### Gap between filled and empty levels and defect formation energy of point defects in crystals that contain lithium, calculated values

This entry collects the gap between filled and empty levels and defect formation energy of 8 point defects in crystals that contain lithium. The values are results of PBEsol calculations performed with ABINIT.

| crystal | crystal structure | defect | gap between filled and empty levels (eV) | defect formation energy (eV) |
|---|---|---|---|---|
| Li6BrCl5 | P2/m | Cl vacancy (site 2 of 3), cell of 23 atoms | 0.29 | 4.624 |
| KLiAgI3 | Pmm2 | K-on-Ag antisite, cell of 24 atoms | 2.64 | -1.949 |
| Li2WSnO6 | R3 | Li interstitial, cell of 41 atoms | 0.00 | -0.967 |
| Li4AgF5 | C2/m | Li vacancy (5-fold site), cell of 29 atoms | 0.03 | 4.842 |
| LiSbS3 | R3c | S interstitial, cell of 31 atoms | 0.00 | 0.031 |
| LiInTe2 | P3m1 | Te vacancy (next to 1 In and 3 Li), cell of 35 atoms | 0.23 | 0.789 |
| Li3N | P6/mmm | Li interstitial, cell of 33 atoms | 0.00 | 0.874 |
| LiO | P-62m | Li vacancy (site 2 of 2), cell of 35 atoms | 0.00 | 3.199 |

The values of the gap between filled and empty levels and those of the defect formation energy vary independently of one another, as far as this table shows. The defects are neutral, and their energies refer to atoms exchanged with the pure elements.